Survey of density, effective electron mass and refractive index across crystals with the rock-salt structure

For 10 crystals with the rock-salt structure, the density, effective electron mass and refractive index were calculated with r2SCAN using the unnamed code, and the results are collected in the table below.

| crystal | density (g/cm³) | electron mass (mₑ) | long-wavelength refractive index |
|---|---|---|---|
| MgSe | 4.2 | 0.30 | 2.40 |
| CaSe | 3.8 | 0.40 | 2.25 |
| BaSe | 4.9 | 0.42 | 2.18 |
| AlN | 4.1 | 0.39 | 2.18 |
| SrSe | 4.5 | 0.39 | 2.17 |
| BaO | 6.0 | 0.50 | 1.97 |
| CaO | 3.4 | 0.57 | 1.88 |
| NaH | 1.4 | 0.48 | 1.70 |
| LiCl | 2.1 | 0.47 | 1.68 |
| KH | 1.5 | 0.52 | 1.60 |

On balance, a higher refractive index goes with a smaller effective electron mass in this set. BaO and LiCl illustrate an exception: the refractive index of BaO (1.97) is higher than that of LiCl (1.68), but the effective electron mass of BaO (0.50 mₑ) is larger than that of LiCl (0.47 mₑ).

Moving down the group within the series MgSe 2.40, CaSe 2.25, SrSe 2.17, BaSe 2.18, the refractive index goes up at some steps and down at others. Of the crystals listed, MgSe has the highest refractive index, at 2.40, and KH the lowest refractive index, at 1.60.